### Minimum direct gaps computed for crystals of space group P4/mmm that contain oxygen

The table below lists the minimum direct gaps of 15 crystals of space group P4/mmm that contain oxygen, calculated with PBE0 in VASP. The crystal structures were relaxed beforehand with PBEsol. Note on the columns: the mean atomic mass is obtained from the formula, not from the calculations.

| crystal | minimum direct gap (eV) | mean atomic mass (u) |
|---|---|---|
| Ca3ZrTi2O9 | 4.15 | 30.08 |
| Ca2ZrTiO6 | 4.86 | 31.52 |
| Ca3Ti2SnO9 | 4.64 | 31.91 |
| Sr3ZrTi2O9 | 4.31 | 39.59 |
| Sr2ZrTiO6 | 4.79 | 41.03 |
| Sr3Ti2SnO9 | 4.45 | 41.42 |
| BaSrTi2O6 | 4.24 | 41.67 |
| CaTi2PbO6 | 3.48 | 43.90 |
| ZrTiSn2O6 | 2.90 | 47.25 |
| Ba3ZrTi2O9 | 4.02 | 49.53 |
| Sr2HfTiO6 | 4.85 | 49.76 |
| Ba2ZrTiO6 | 4.58 | 50.97 |
| KHf2AlO6 | 2.43 | 51.91 |
| KLaHf2O6 | 5.99 | 63.10 |
| HfTiPb2O6 | 3.54 | 73.68 |

Reading down the minimum direct gap column, the largest value is that of KLaHf2O6, 5.99 eV, and the smallest value is that of KHf2AlO6, 2.43 eV. The minimum direct gap and the mean atomic mass show no clear relation in this table. Consider Ca2ZrTiO6 4.86 eV, Sr2ZrTiO6 4.79 eV, Ba2ZrTiO6 4.58 eV. Only one element is exchanged, each time for the next one down the group, and the minimum direct gap falls every time. Although the minimum direct gap of CaTi2PbO6 (3.48 eV) nearly equals that of HfTiPb2O6 (3.54 eV), the mean atomic mass differs clearly, 43.90 u for CaTi2PbO6 and 73.68 u for HfTiPb2O6.